This table collects the density of states near the Fermi level and volume per atom of 8 crystals that contain copper. The values come from WC calculations carried out in GPAW.

```
crystal	DOS within 0.2 eV of the Fermi level (states/eV per atom)	volume per atom (Å³)
TiCuMo (half-Heusler)	1.4	17.301
ZrCdCu2 (Heusler)	0.3	15.703
Nb2AlCu (Pmmm)	0.7	15.518
AlCu2Pt (Heusler)	0.3	13.110
Cu2Pt (CdI2 type)	0.4	12.949
AlCu2Ru (Heusler)	0.6	12.668
ZnCu (CsCl type)	0.2	12.403
ZnCuN (half-Heusler)	0.2	10.789
```

Where the density of states near the Fermi level is higher, the volume per atom is mostly larger too. The trend does not hold for AlCu2Ru against ZrCdCu2. Although AlCu2Ru has a higher density of states near the Fermi level, 0.6 states/eV per atom compared with 0.3 states/eV per atom, its volume per atom of 12.668 Å³ is smaller than the 15.703 Å³ of ZrCdCu2.